**Surface energy, band gap and electron affinity for a set of films with (110) faces**

The table below lists the surface energy, band gap and electron affinity of 7 films with (110) faces, as calculated with PBE in GPAW.

```
crystal         crystal structure    film  surface energy (J/m²)  band gap (eV)  electron affinity (eV)
CsRbClF(110)                 P4mm  12.6 Å                  0.075            4.6                    1.17
Na2BrF(110)                P4/mmm   8.4 Å                 -0.047            4.4                    2.09
BiVO4(110)               I4_1/amd   5.2 Å                  0.349            3.2                    4.55
CdF2(110)                fluorite   3.9 Å                  0.399            3.2                    4.68
ZnF2(110)                  rutile  13.6 Å                  0.371            3.0                    5.25
ZnS(110)              zinc blende   9.6 Å                  0.425            2.3                    3.73
CsRbSnBr6(110)              F-43m  11.8 Å                  0.066            1.5                    5.08
```

Taken as a whole, the data suggest that a larger band gap is usually accompanied by a smaller electron affinity. One departure from this pattern concerns CdF2(110) and ZnS(110). The band gap of CdF2(110) is larger (3.2 eV against 2.3 eV), while its electron affinity is larger (4.68 eV against 3.73 eV). Among the crystals listed, ZnF2(110) has the largest electron affinity, at 5.25 eV, and CsRbClF(110) the smallest, at 1.17 eV.